We calculated the maximum zone-centre phonon frequency without LO shift, Fermi velocity and mean nearest-neighbour distance for 9 crystals with the rock-salt structure, using r2SCAN in VASP, and collected the results in the table that follows.

| crystal | max. phonon at Γ, no LO shift (cm⁻¹) | mean Fermi velocity (×10⁵ m/s) | mean nearest-neighbour distance (Å) |
|---|---|---|---|
| VH | 1059.46 | 2.87 | 1.96 |
| CuO | 378.34 | 4.72 | 2.10 |
| NbP | 276.41 | 7.28 | 2.53 |
| ZrP | 313.20 | 8.31 | 2.64 |
| ScSe | 237.69 | 6.62 | 2.73 |
| LuSe | 186.73 | 9.06 | 2.80 |
| ScTe | 198.85 | 5.60 | 2.95 |
| ScBi | 188.58 | 6.23 | 3.01 |
| ErSb | 141.01 | 0.62 | 3.10 |

On the whole, the larger the mean nearest-neighbour distance, the lower the maximum zone-centre phonon frequency without LO shift, as a rule rather than without fail. The tendency does not hold for every pair. ZrP has the larger mean nearest-neighbour distance (2.64 Å against 2.53 Å for NbP), yet its maximum zone-centre phonon frequency without LO shift of 313.20 cm⁻¹ is higher than that of NbP, at 276.41 cm⁻¹. Of all the crystals here, the mean nearest-neighbour distance is largest for ErSb (3.10 Å) and smallest for VH (1.96 Å).